## Computed band gap, electron affinity and ionisation energy for sheets that contain tin

For 16 sheets that contain tin, we calculated the band gap, electron affinity and ionisation energy with HSE06, using VASP. The results are collected in the table below. The geometries were taken from a preceding relaxation with r2SCAN.

```
crystal        band gap (eV)  electron affinity (eV)  ionisation energy (eV)
Pt2SnTe2Se2S2           1.93                     4.2                    6.08
Pt2SnS6                 2.39                     4.4                    6.80
PtSnSe2S2               2.10                     4.6                    6.67
SnS2                    2.49                     4.9                    7.40
HfPt2SnS8               1.95                     5.0                    6.93
GeSnO4                  4.64                     5.0                    9.64
SnSe2                   1.51                     5.1                    6.58
SnO2                    4.38                     5.2                    9.59
GeSnS4                  1.85                     5.3                    7.15
HfSn2S6                 1.90                     5.4                    7.27
HfSn2Se6                1.03                     5.4                    6.45
GeSnSe4                 0.90                     5.4                    6.34
HfSn3Se2S6              1.28                     5.6                    6.85
HfSn3S8                 1.69                     5.6                    7.26
ZrSnS4                  1.19                     6.0                    7.24
TiSnS4                  0.92                     6.1                    7.00
```

- A larger electron affinity is mostly accompanied by a smaller band gap in this set, though not in every case.
- SnO2 runs against this trend. Its electron affinity is larger than that of Pt2SnTe2Se2S2 (5.2 eV against 4.2 eV), yet its band gap is larger (4.38 eV against 1.93 eV).
- A mean electron affinity of 4.5 eV is found for the 4 crystals that contain platinum, compared with 5.4 eV for the rest.